Calculations with PBEsol, carried out in GPAW 26.7.0, yielded the band gap, volume per atom and net spin moment per atom of the 7 crystals of space group P4/nmm that contain oxygen shown in the table.

\begin{tabular}{lrrr}
\hline
crystal & band gap (eV) & volume per atom (Å³) & net moment per atom (μB) \\
\hline
LaCoAsO & 0.0 & 16.8 & 0.12 \\
CeFePO & 0.0 & 14.4 & 0.06 \\
LaFeBiO & 0.0 & 20.3 & 0.62 \\
LaCrAsO & 0.0 & 17.9 & 0.57 \\
CeRuPO & 0.0 & 15.6 & 0.12 \\
YFeAsO & 0.0 & 14.9 & 0.06 \\
LaFeAsO & 0.0 & 16.8 & 0.00 \\
\hline
\end{tabular}

Among the crystals listed, LaFeBiO has the largest volume per atom, at 20.3 Å³, and CeFePO the smallest, at 14.4 Å³. A larger net spin moment per atom is in general accompanied by a larger volume per atom.

The tendency is not followed by CeFePO and LaFeAsO. Although the net spin moment per atom of CeFePO is larger (0.06 μB against 0.00 μB), its volume per atom is smaller than that of LaFeAsO (14.4 Å³ against 16.8 Å³). For the 4 crystals that contain lanthanum, the mean volume per atom amounts to 17.9 Å³. For all others it is 15.0 Å³. Some of these crystals exist only on paper, and calculations of this kind do not reveal whether all of them can be made.